**Calculated density and volume per atom for elemental crystals**

For 10 elemental crystals, the density and volume per atom were calculated at the PBEsol level using the unnamed code. The results are collected in the following table.

\begin{tabular}{lrr}
\hline
crystal & density (g/cm³) & volume per atom (Å³) \\
\hline
Ru (R-3m) & 12.54 & 13.38 \\
Cu (P6/mmm) & 9.16 & 11.52 \\
Cd (I4/mmm) & 8.75 & 21.33 \\
Al (P-1) & 2.70 & 16.58 \\
Al (P6/mmm) & 2.66 & 16.84 \\
S (Fddd) & 2.04 & 26.04 \\
Be (Pm-3n) & 1.88 & 7.97 \\
Cl (diamond) & 1.87 & 31.48 \\
Al (diamond) & 1.66 & 26.97 \\
Na (Pm-3m) & 0.99 & 38.68 \\
\hline
\end{tabular}

In general, the larger the volume per atom, the lower the density, although the trend is not strict. An exception: Cd has a larger volume per atom than Be (21.33 Å³ and 7.97 Å³), but the density of Cd, 8.75 g/cm³, is higher than that of Be, 1.88 g/cm³. The larger volume per atom of Cd would lower its density, but its mean atomic mass of 112.41 u, compared with 9.01 u for Be, raises it by more. Hence Cd is the denser of the two.